Density and volume per atom of crystals of two elements

The table lists the density and volume per atom of 14 crystals of two elements. All values were calculated with PBE in VASP.

| crystal | structure | density (g/cm³) | volume per atom (Å³) |
|---|---|---|---|
| MnB6 | P6/m | 4.0 | 7.19 |
| Ti2C | P-6m2 | 4.6 | 12.87 |
| Hf3C2 | C2/m | 12.4 | 14.96 |
| TiPd | P4/mmm | 8.2 | 15.60 |
| B3Br | R-3 | 2.9 | 16.20 |
| Ti3Br | R3m | 5.4 | 17.07 |
| Au3Cl | Cu3Au type | 13.8 | 18.86 |
| Hf5F | P-6m2 | 12.7 | 19.94 |
| Hf2Si | cubic Laves | 10.2 | 20.86 |
| SbS | CsCl type | 6.1 | 21.00 |
| Bi3S5 | P-62m | 7.0 | 23.19 |
| Mg4Se | I-43m | 2.2 | 26.39 |
| La5N | P6/mmm | 7.3 | 26.75 |
| YSc2 | P6/mmm | 3.6 | 27.13 |

Between volume per atom and density, no clear connection appears in this table. Mean atomic mass over volume per atom gives the density. For a mass in u and a volume in Å³, the value in g/cm³ is found by multiplying by 1.6605. Of these crystals, 3 contain titanium. Their mean volume per atom is 15.18 Å³. For the others, it is 20.22 Å³. The volume per atom is almost equal for Mg4Se (26.39 Å³) and La5N (26.75 Å³). The density, however, is 2.2 g/cm³ for Mg4Se and 7.3 g/cm³ for La5N.